**Formation energy and Young's modulus of crystals of space group C2/m**

Listed here are the formation energy and Young's modulus of 9 crystals of space group C2/m. All values were obtained from PBE calculations run in the unnamed code.

| crystal | formation energy (eV/atom) | Young's modulus (GPa) |
|---|---|---|
| Nb2S5 | -0.6636 | 31.39 |
| Sc3Ga2InN6 | -0.8024 | 296.92 |
| Nb3CN2 | -0.8775 | 396.77 |
| Sc5In2N7 | -1.2300 | 298.44 |
| Ca4NbBiS8 | -1.2757 | 46.00 |
| Ca4NbAsS8 | -1.2768 | 62.73 |
| ZrTi5N6 | -1.6851 | 429.46 |
| ZrZnO3 | -2.5570 | 160.92 |
| MnAl2FeF10 | -2.9117 | 108.04 |

In this set of crystals, formation energy and Young's modulus do not appear to be related in any clear way. Of the crystals listed, 4 contain nitrogen. Their mean Young's modulus is 355.40 GPa, against 81.82 GPa for the remainder.